Below are calculated lattice parameter c, maximum zone-centre phonon frequency without LO shift, mean nearest-neighbour distance and elastic constant C44 for 11 crystals of space group P31m. The values come from PET-OMat-S+D3(BJ) calculations run in UPET 0.3.1.

```
crystal	c (Å)	max. phonon at Γ, no LO shift (cm⁻¹)	mean nearest-neighbour distance (Å)	C44 (GPa)
Hg6TeS5	6.971	271.91	2.585	8.8
Sc2Al3InN6	5.366	704.60	1.944	58.7
Cd6TeS5	6.888	290.38	2.560	12.6
Sn3Se5S	5.998	278.61	2.673	9.5
Cd6Te5Se	7.477	177.65	2.753	10.2
In5BN6	5.439	785.74	1.914	63.0
MgZn3Be2Se6	6.366	499.86	2.329	26.2
ScIn5N6	5.694	583.23	2.139	51.8
In6As5N	6.863	467.76	2.446	21.0
AlGa3In2N6	5.349	729.92	1.956	76.0
MgZn3Hg2Se6	6.879	309.63	2.499	16.8
```

Of all entries, the elastic constant C44 is highest for AlGa3In2N6, at 76.0 GPa, and lowest for Hg6TeS5, at 8.8 GPa. The maximum zone-centre phonon frequency without LO shift follows the elastic constant C44 in most cases: a higher elastic constant C44, a higher maximum zone-centre phonon frequency without LO shift.

Cd6Te5Se and Hg6TeS5 do not follow this: Cd6Te5Se has the higher elastic constant C44 (10.2 GPa against 8.8 GPa), but its maximum zone-centre phonon frequency without LO shift is lower (177.65 cm⁻¹ against 271.91 cm⁻¹). Crystals that contain indium, 5 in total, average 54.1 GPa in elastic constant C44. The remaining crystals average 14.0 GPa.